For 20 point defects in crystals that contain titanium, the maximum atomic spin moment and density of states near the Fermi level were calculated with PBEsol using VASP, and the results are collected in the following table.

```
crystal      crystal structure                                                                defect  max. spin moment of an atom (μB)  DOS within 0.4 eV of the Fermi level (states/eV per atom)
TiNbAl3Co3                R-3m                                            Mn-doped, cell of 32 atoms                               2.2                                                       0.76
Ti3AlCu6                  Amm2                                                              16.7% Co                               0.0                                                       0.70
ZrTi2N3                   Immm                                                                10% Mn                               3.6                                                       0.41
TiMoN2                P6_3/mmc                                            Fe-doped, cell of 32 atoms                               1.5                                                       0.44
Sr2TiRuO6               P4/mmm                                                               8.33% N                               0.0                                                       0.15
Zr2TiN3                  P-3m1                                            Fe-doped, cell of 24 atoms                               3.1                                                       0.36
TiV3O8                    Cmmm                             V vacancy (site 2 of 2), cell of 23 atoms                               0.5                                                       0.09
TiNiBi2Se6                  R3                            Bi vacancy (site 2 of 2), cell of 29 atoms                               0.9                                                       0.55
ZrTiCoSi2                I-4m2                                   Si-on-Ti antisite, cell of 25 atoms                               0.7                                                       0.80
HfTi2WO8                  Cmm2                             O vacancy (site 3 of 4), cell of 23 atoms                               0.0                                                       0.34
TiTaCo8Cu2                 R3m                                                              4.17% Au                               1.0                                                       1.22
TiAlCo2                Heusler                                            Fe-doped, cell of 32 atoms                               0.5                                                       0.59
Hf2TiVO8                  P2/m                    O vacancy (next to 2 Hf and 1 V), cell of 23 atoms                               1.6                                                       0.32
Ti                         fcc                                            Mn-doped, cell of 27 atoms                               2.8                                                       1.63
ZrTiN2                  P4/mmm                                            Mn-doped, cell of 32 atoms                               3.8                                                       0.41
TiAu2                   I4/mmm                                            Nb-doped, cell of 27 atoms                               0.3                                                       0.71
TiAs                 NiAs type  Fe-doped, −0.8% biaxial strain in the (0001) plane, cell of 36 atoms                               2.1                                                       0.77
Sr3ZrTiRuO9               P3m1                                                              11.1% La                               1.2                                                       0.22
TiAlCoPt                  Pmmm                                                                25% Ni                               0.6                                                       0.87
HfTiCN                  P4/mmm                        12.5% V, −1% biaxial strain in the (001) plane                               0.2                                                       0.30
```

Averaged over the 5 crystals that contain zirconium, the maximum atomic spin moment is 2.5 μB, compared with 0.9 μB for the others. Within this set, the density of states near the Fermi level of a crystal gives little indication of its maximum atomic spin moment.